Calculations with PBE in VASP gave the density and volume per atom of 11 crystals of two elements. These values are collected in the table. Unlike the other columns, the mean atomic mass is fixed by the formula. It was not calculated. PBE usually places volumes a little above measurement. The densities end up a little too low.

| crystal | density (g/cm³) | mean atomic mass (u) | volume per atom (Å³) |
|---|---|---|---|
| Si6C (R-3) | 2.5 | 25.79 | 16.9 |
| ScS (P6_3/mmc) | 3.6 | 38.51 | 17.9 |
| CrSn (P4/mmm) | 7.8 | 85.35 | 18.1 |
| Al4Pt (Im-3m) | 5.1 | 60.60 | 19.6 |
| Hf6F (P-31m) | 12.9 | 155.71 | 20.1 |
| Nb2Cl3 (R-3c) | 4.7 | 58.43 | 20.6 |
| TiSb (NiAs type) | 6.4 | 84.81 | 22.1 |
| Mg3Re2 (Pm-3m) | 6.5 | 89.07 | 22.6 |
| SmNb (P-3m1) | 7.9 | 121.63 | 25.6 |
| ErCl (zinc blende) | 5.4 | 101.35 | 31.1 |
| CsTl3 (Cu3Au type) | 7.8 | 186.51 | 39.5 |

For Hf6F, the density is 12.9 g/cm³. No other crystal here reaches that. At the other end stands Si6C, with 2.5 g/cm³. In most pairs of crystals, the one with the higher mean atomic mass also has the higher density. ErCl is an exception. Its mean atomic mass is higher than that of CrSn, 101.35 u against 85.35 u. Yet its density is lower, 5.4 g/cm³ against 7.8 g/cm³. ErCl is less dense than CrSn despite its heavier atoms. The explanation lies in the room they take. Each atom of ErCl occupies 31.1 Å³. Each atom of CrSn occupies 18.1 Å³. Since density is mass per atom over volume per atom, this settles it.